**Crystals of space group P4_2/mnm: maximum zone-centre phonon frequency without LO shift, minimum optical phonon frequency, mean nearest-neighbour distance and band gap**

The table lists the maximum zone-centre phonon frequency without LO shift, minimum optical phonon frequency, mean nearest-neighbour distance and band gap of 6 crystals of space group P4_2/mnm, calculated with HSE06 in the unnamed plane-wave code.

\begin{tabular}{lrrrr}
\hline
crystal & max. phonon at Γ, no LO shift (cm⁻¹) & min. optical phonon at Γ (cm⁻¹) & mean nearest-neighbour distance (Å) & band gap (eV) \\
\hline
BeO & 1000 & 193.1 & 1.61 & 9.2 \\
TiO2 & 829 & 76.4 & 1.94 & 3.4 \\
MoO2 & 588 & 171.9 & 1.98 & 0.0 \\
TaO2 & 706 & 86.4 & 1.99 & 0.0 \\
ZrO2 & 787 & 128.8 & 2.10 & 5.2 \\
TiSe2 & 331 & -67.2 & 2.48 & 0.0 \\
\hline
\end{tabular}

A higher maximum zone-centre phonon frequency without LO shift tends to go with a smaller mean nearest-neighbour distance. One exception is ZrO2 compared with MoO2: a higher maximum zone-centre phonon frequency without LO shift (787 cm⁻¹ against 588 cm⁻¹), but a larger mean nearest-neighbour distance (2.10 Å against 1.98 Å). TiSe2 tops the table in mean nearest-neighbour distance with 2.48 Å, while BeO is at the bottom with 1.61 Å. In this table a negative frequency denotes an imaginary mode. Its presence means the structure is unstable as given.